Calculations with PET-OMat-S in UPET 0.3.1 were carried out for 12 crystals with the rutile structure, and the resulting lattice parameter c, formation energy and density are collected in the table.

```
crystal  c (Å)  formation energy (eV/atom)  density (g/cm³)
CaH2     3.657                     -0.4677             1.47
CaSi2    6.034                      0.3501             1.69
CaC2     5.367                     -0.0258             2.04
CaGe2    6.091                      0.0599             3.13
CdCl2    3.964                     -1.2462             3.81
LaH2     4.129                     -0.4136             4.69
Ti2N     3.045                     -1.3665             4.88
CoGe2    3.132                     -0.0818             6.64
Zr2N     3.305                     -1.3053             6.73
Ru2N     2.896                      0.4185            10.22
FePb2    3.338                      0.3714            10.73
Hf2N     3.260                     -1.2974            13.23
```

Of all entries, CaGe2 has the largest lattice parameter c, at 6.091 Å, while Ru2N has the smallest lattice parameter c, at 2.896 Å. A higher density mostly goes together with a smaller lattice parameter c in this table. A counterexample is given by FePb2 and Ti2N. Although FePb2 has the higher density (10.73 g/cm³ against 4.88 g/cm³), a larger lattice parameter c is obtained for it (3.338 Å against 3.045 Å). The same is seen when CaGe2 is compared with CaH2. Although the density of CaGe2 is higher (3.13 g/cm³ vs. 1.47 g/cm³), the lattice parameter c of CaGe2 is larger, at 6.091 Å compared with 3.657 Å for CaH2. The series Ti2N 3.045 Å, Zr2N 3.305 Å, Hf2N 3.260 Å differs only in one element, taken from successive rows of the same group. No steady trend in lattice parameter c is found along it. The mean lattice parameter c is 5.287 Å for the 4 crystals that contain calcium and 3.384 Å for all others in the table.